Here are the effective hole mass, ionisation energy and electron affinity of 6 single layers. None of these values is taken from experiment: each comes from my own revPBE calculation in VASP 6.6.1. I took the crystal structures from earlier relaxations with PBE.

\begin{tabular}{lrrr}
\hline
crystal & hole mass (mₑ) & ionisation energy (eV) & electron affinity (eV) \\
\hline
HfSnSeS3 & 0.436 & 6.4 & 6.054 \\
GeSe & 0.207 & 4.4 & 3.257 \\
Ge4TeSe3 & 0.211 & 4.3 & 3.245 \\
Ge2TeSe & 0.252 & 4.2 & 3.236 \\
Ge8Te5Se3 & 0.196 & 4.2 & 3.246 \\
GeTe & 0.134 & 4.1 & 3.275 \\
\hline
\end{tabular}

In most cases, the crystal with the larger effective hole mass also has the higher ionisation energy. I note an exception in Ge2TeSe and GeSe: Ge2TeSe has the larger effective hole mass (0.252 mₑ, against 0.207 mₑ for GeSe), while its ionisation energy of 4.2 eV is lower than the 4.4 eV of GeSe. In this table HfSnSeS3 has the highest ionisation energy, 6.4 eV, and GeTe the lowest, 4.1 eV.